The table holds calculated formation energies of 9 crystals of space group R3m. Method: PBEsol. Program: GPAW 26.7.0. No calculation is needed for the mean atomic mass. The formula gives it.

```
crystal        formation energy (eV/atom)  mean atomic mass (u)
Au2PCl                              0.053                 115.1
Bi4Sb3As                            0.015                 159.5
PdSnSb2                            −0.013                 117.2
AgBiPI                             −0.093                 118.7
Ta3WMo3                            −0.143                 144.9
V2Co9W                             −0.185                  68.0
MgZnHg6Te6SeS                      −0.284                 135.6
CoNiSi3Ge                          −0.432                  45.8
Lu2Pt2BiSb                         −1.075                 178.5
```

No clear link between the formation energy and the mean atomic mass appears here. The formation energy is highest for Au2PCl (0.053 eV/atom) and lowest for Lu2Pt2BiSb (−1.075 eV/atom). Some of these crystals exist only on paper. Calculations of this kind cannot tell which ones can be made.